The unnamed code was used with PBEsol to calculate the substitution energy and distance to the site's neighbours of 9 point defects in crystals that contain arsenic. The table gives the results.

| crystal | crystal structure | defect | substitution energy (eV) | mean distance to neighbours (Å) |
|---|---|---|---|---|
| Ge3As4 | P31c | C-doped, cell of 28 atoms | 2.224 | 1.924 |
| In2AsN | P3m1 | C-doped, cell of 36 atoms | 1.526 | 2.233 |
| GaAs | zinc blende | Cu-doped, cell of 32 atoms | 1.660 | 2.339 |
| BeCdSn2As4 | I-42m | Mg-doped, cell of 40 atoms | −0.169 | 2.548 |
| Ga2In6As7P | Pm | Mg-doped, cell of 32 atoms | 0.235 | 2.578 |
| Ga2AgAsSe2 | I-4m2 | Sn-doped, cell of 30 atoms | 1.071 | 2.687 |
| In4SbAs2P | P3m1 | Sn-doped, cell of 32 atoms | 0.931 | 2.735 |
| Ga3AlAs4 | Pm-3m | Cd-doped, cell of 32 atoms | 0.632 | 2.768 |
| InAs | rock salt | Te-doped, cell of 32 atoms | −0.417 | 2.960 |

Crystals with a larger distance to the site's neighbours mostly have a lower substitution energy. Sn-doped In4SbAs2P is an exception. Its distance to the site's neighbours is larger than that of Mg-doped BeCdSn2As4, 2.735 Å against 2.548 Å. Yet its substitution energy is higher, 0.931 eV against −0.169 eV. For C-doped Ge3As4, the substitution energy is 2.224 eV. No other crystal here reaches that. At the other end stands Te-doped InAs, with −0.417 eV.